## Net spin moments per atom for a set of crystals that contain magnesium

Calculations with the unnamed plane-wave code at the HSE06 level have now been completed for 9 crystals that contain magnesium, and the table gives their net spin moments per atom. The crystal structures used here had been relaxed beforehand with PBEsol. As for the mean atomic mass, it is given by the formula rather than computed.

| crystal | structure | net moment per atom (μB) | mean atomic mass (u) |
|---|---|---|---|
| MgFe2O4 | spinel | 1.4 | 29 |
| MgCr2O4 | spinel | 0.9 | 27 |
| Mg2CdCo3O6 | R3 | 0.8 | 36 |
| MgCoO2 | R-3m | 0.8 | 29 |
| Sr3MgFe2O6 | P4/mmm | 0.7 | 41 |
| Mg2MnZnO4 | P4mm | 0.6 | 29 |
| MgV2O4 | spinel | 0.6 | 27 |
| Mg2CdFeO4 | P4/mmm | 0.5 | 35 |
| Mg3CoO4 | Pm | 0.0 | 24 |

Ranked by net spin moment per atom, MgFe2O4 stands at the top with 1.4 μB and Mg3CoO4 at the bottom with 0.0 μB. Here, mean atomic mass seems unrelated to net spin moment per atom.